## Results for sheets that contain zinc: band gap and mean nearest-neighbour distance

The table lists the band gap and mean nearest-neighbour distance of 6 sheets that contain zinc, calculated with r2SCAN+D3(BJ) in GPAW 26.7.0.

| crystal | form | band gap (eV) | mean nearest-neighbour distance (Å) |
|---|---|---|---|
| ZnI2 | 3 layers | 3.06 | 2.62 |
| ZnIn2S4 | single layer | 0.00 | 2.41 |
| CaZnCl4 | single layer | 4.91 | 2.52 |
| ZnSnTe2 | turned 180°, Te over a hollow | 0.29 | 2.70 |
| ZnPS3 | 2 layers | 2.63 | 2.13 |
| ZnCl2 | single layer | 5.35 | 2.45 |

The mean nearest-neighbour distance does not follow the band gap in any clear way. The largest mean nearest-neighbour distance belongs to ZnSnTe2 and the smallest mean nearest-neighbour distance to ZnPS3.